Calculated gap between filled and empty levels, defect formation energy and maximum shift of a host atom of point defects in crystals that contain sulfur

We report here the gap between filled and empty levels, defect formation energy and maximum shift of a host atom of 11 point defects in crystals that contain sulfur, each calculated with PBEsol in Quantum ESPRESSO.

```
crystal     crystal structure                                               defect  gap between filled and empty levels (eV)  defect formation energy (eV)  max. shift of a host atom (Å)
HgS                  wurtzite                    Ar interstitial, cell of 37 atoms                                     0.000                          2.14                           0.28
LaCuSO                 P4/nmm                     H interstitial, cell of 33 atoms                                     0.000                          2.19                           0.21
Cd2SeS                  P-4m2                   S-on-Se antisite, cell of 32 atoms                                     0.674                         -0.15                           0.09
Cd6TeS5                  P3m1                    Li interstitial, cell of 37 atoms                                     0.000                         -0.33                           0.19
NbCu3Se2S2               Cmm2           Cu vacancy (site 2 of 2), cell of 31 atoms                                     0.000                          1.19                           0.09
PbS                 rock salt                     F interstitial, cell of 33 atoms                                     0.000                         -1.86                           0.27
ZnCd3S4                    Cm    Zn-on-Cd antisite (site 1 of 3), cell of 32 atoms                                     1.188                         -0.33                           0.18
ZrS2                        –            S-on-Zr antisite, sheet, cell of 36 atoms                                     1.166                          1.33                           0.19
Si2CSO                     Cc                          C vacancy, cell of 29 atoms                                     1.914                          1.61                           0.61
ZnHgS2                 P6_3mc  S vacancy (next to 1 Hg and 3 Zn), cell of 31 atoms                                     0.627                          2.22                           1.53
Na6S2ClO8F              Fm-3m                    Na interstitial, cell of 37 atoms                                     0.000                          2.51                           0.79
```

The Na interstitial in Na6S2ClO8F shows the highest defect formation energy in the set, 2.51 eV, and the F interstitial in PbS the lowest, -1.86 eV. There is a clear tendency for the defect formation energy to be higher in crystals whose maximum shift of a host atom is larger. For the F interstitial in PbS and the Cu vacancy in NbCu3Se2S2, the trend does not hold: the maximum shift of a host atom is 0.27 Å for the F interstitial in PbS and 0.09 Å for the Cu vacancy in NbCu3Se2S2, whereas the defect formation energy is -1.86 eV and 1.19 eV, respectively, so the defect formation energy of the F interstitial in PbS is lower. A mean defect formation energy of -0.27 eV is found for the 3 crystals that contain cadmium, and one of 1.42 eV for all others. For the neutral defects studied, energies are given relative to the pure elements, with which atoms are exchanged.